We calculate the mean nearest-neighbour distance, minimum direct gap and density of 15 crystals of three elements. We use PBE+D3 and run the calculations in SIESTA. The table below shows the results. The column of mean atomic mass needs no calculation. The formula determines it.

| crystal | mean nearest-neighbour distance (Å) | mean atomic mass (u) | minimum direct gap (eV) | density (g/cm³) |
|---|---|---|---|---|
| NaNO3 (R-3c) | 1.50 | 17 | 3.1 | 2.2 |
| AlGaO3 (R3c) | 1.90 | 29 | 3.7 | 5.2 |
| Ca2SnO4 (Pbam) | 2.19 | 38 | 2.6 | 4.7 |
| Al5As3P2 (R3m) | 2.42 | 42 | 2.2 | 3.1 |
| Ag3PO3 (R3c) | 1.94 | 58 | 1.5 | 6.9 |
| Ag3AsO3 (R3c) | 2.01 | 64 | 2.1 | 7.3 |
| CdSnO2 (P4mm) | 2.24 | 66 | 1.3 | 6.3 |
| Zn2HgS3 (P6_3mc) | 2.35 | 71 | 0.9 | 5.6 |
| LaBrCl2 (Pm) | 3.00 | 72 | 3.5 | 4.3 |
| Mg2Zn3Te5 (R3m) | 2.71 | 88 | 1.5 | 4.7 |
| MgHgSe2 (P3m1) | 2.60 | 96 | 0.6 | 5.8 |
| ZnCdTe2 (Pmn2_1) | 2.68 | 108 | 1.1 | 5.8 |
| MgCd3Te4 (P3m1) | 2.80 | 109 | 1.2 | 5.3 |
| MgHgI4 (P-4m2) | 2.82 | 122 | 2.0 | 4.9 |
| Cd2PbTe3 (P3m1) | 2.90 | 136 | 1.3 | 5.8 |

As a rule, a higher mean atomic mass comes with a larger mean nearest-neighbour distance. The rule is a tendency, not a law. An exception is ZnCdTe2 against LaBrCl2. Its mean atomic mass is higher (108 u against 72 u), yet its mean nearest-neighbour distance is smaller (2.68 Å against 3.00 Å). A similar mean atomic mass does not mean a similar mean nearest-neighbour distance. Zn2HgS3 has 71 u and LaBrCl2 has 72 u, but the mean nearest-neighbour distance is 2.35 Å for Zn2HgS3 and 3.00 Å for LaBrCl2.